This table holds electron affinity and minimum direct gap for 9 films with (11-20) faces that contain selenium. The calculations used HSE06@PBE as implemented in GPAW. All crystal structures had been relaxed with PBE before these calculations.

| crystal | crystal structure | film | electron affinity (eV) | minimum direct gap (eV) |
|---|---|---|---|---|
| Cd2HgSeS2(11-20) | P3m1 | 8.6 Å | 4.417 | 2.0 |
| Cd3SeS2(11-20) | P3m1 | 8.5 Å | 4.197 | 2.3 |
| Cd5SeS4(11-20) | R3m | 8.5 Å | 4.187 | 2.4 |
| Cd3Te2Se(11-20) | P3m1 | 6.9 Å | 3.803 | 2.1 |
| ZnCdSeS(11-20) | P3m1 | 6.1 Å | 3.730 | 2.8 |
| Zn6Cd2SeS7(11-20) | – | 8 Å, Se at the surface | 3.626 | 3.2 |
| MgZn3Se2S2(11-20) | P3m1 | 10.0 Å | 3.424 | 3.1 |
| ZnSe(11-20) | wurtzite | 4.0 Å | 3.105 | 3.7 |
| Mg2SeS(11-20) | P3m1 | 10.4 Å | 3.018 | 3.9 |

- The electron affinity and the minimum direct gap mostly run against each other: a larger electron affinity usually means a smaller minimum direct gap.
- The trend fails for Cd3SeS2(11-20) and Cd3Te2Se(11-20). Cd3SeS2(11-20) has the larger electron affinity of the two, 4.197 eV against 3.803 eV. Still, its minimum direct gap is larger, at 2.3 eV against 2.1 eV.
- In minimum direct gap, Cd2HgSeS2(11-20) sits at the bottom with 2.0 eV. Mg2SeS(11-20) sits at the top with 3.9 eV.
- Crystals that contain cadmium (6 of them) average 2.5 eV in minimum direct gap, the rest 3.6 eV.